Here we give the effective electron mass, lattice parameter c and formation energy of 10 crystals of space group C2/m. The values come from HSE06 calculations in the unnamed plane-wave code. Note one point about the mean atomic mass. It is taken from the formula, not calculated. A calculated result does not mean the crystal can be made. Some of the crystals here are known only on paper.

| crystal | electron mass (mₑ) | mean atomic mass (u) | c (Å) | formation energy (eV/atom) |
|---|---|---|---|---|
| MgP2O6 | 0.46 | 20 | 5.913 | -2.2585 |
| Mg2VO3 | 0.38 | 25 | 7.405 | -2.7010 |
| MgAs2O6 | 0.44 | 30 | 6.285 | -1.5026 |
| MgSb2O6 | 0.33 | 40 | 6.651 | -1.5839 |
| Sc2Ga2InN5 | 0.54 | 41 | 7.669 | -0.7593 |
| Y2Sc2InN5 | 0.36 | 45 | 8.095 | -1.4701 |
| GdGa3O6 | 0.33 | 46 | 7.043 | -2.2762 |
| LaGa2Ag3O6 | 0.40 | 58 | 6.494 | -1.5180 |
| MgBi2O6 | 0.27 | 60 | 6.673 | -1.0104 |
| ZnCdHgO3 | 0.25 | 71 | 5.768 | -0.8685 |

The effective electron mass ranges from 0.25 mₑ for ZnCdHgO3 to 0.54 mₑ for Sc2Ga2InN5. In most cases, a crystal with a larger effective electron mass has a lower mean atomic mass. This is a tendency, not a law. MgSb2O6 and LaGa2Ag3O6 are a counterexample. With 0.40 mₑ against 0.33 mₑ, LaGa2Ag3O6 has the larger effective electron mass. But its mean atomic mass is higher: 58 u, against 40 u for MgSb2O6. Sc2Ga2InN5 and Mg2VO3 also break the trend. The effective electron mass of Sc2Ga2InN5 is larger, at 0.54 mₑ against 0.38 mₑ. But the mean atomic mass of Sc2Ga2InN5 is higher, at 41 u against 25 u.